Crystals with the zinc-blende structure: calculated elastic constant C12, band gap and Poisson's ratio

The table contains 8 crystals with the zinc-blende structure. For each crystal it shows the elastic constant C12, band gap and Poisson's ratio, calculated with PBE in GPAW 26.7.0. When comparing with measurements, expect band gaps from PBE to be smaller as a rule.

```json
[
  {"crystal": "CuTe", "C12 (GPa)": 53.0, "band gap (eV)": 0.000, "Poisson's ratio": 0.4360},
  {"crystal": "CuS", "C12 (GPa)": 76.5, "band gap (eV)": 0.000, "Poisson's ratio": 0.4036},
  {"crystal": "CuCl", "C12 (GPa)": 45.2, "band gap (eV)": 0.508, "Poisson's ratio": 0.4015},
  {"crystal": "TiC", "C12 (GPa)": 151.9, "band gap (eV)": 0.453, "Poisson's ratio": 0.3916},
  {"crystal": "CuBr", "C12 (GPa)": 38.4, "band gap (eV)": 0.413, "Poisson's ratio": 0.3747},
  {"crystal": "HgS", "C12 (GPa)": 45.3, "band gap (eV)": 0.000, "Poisson's ratio": 0.3623},
  {"crystal": "CuI", "C12 (GPa)": 32.9, "band gap (eV)": 1.079, "Poisson's ratio": 0.3335},
  {"crystal": "HgTe", "C12 (GPa)": 29.5, "band gap (eV)": 0.000, "Poisson's ratio": 0.3295}
]
```

In general, the elastic constant C12 is higher where the Poisson's ratio is higher, although there are exceptions. Compare CuTe and TiC. CuTe has the higher Poisson's ratio, 0.4360 against 0.3916. Its elastic constant C12, however, is lower: 53.0 GPa against 151.9 GPa. Consider the series CuCl 0.4015, CuBr 0.3747, CuI 0.3335. One element is replaced by the next one down the same group, and each time the Poisson's ratio decreases.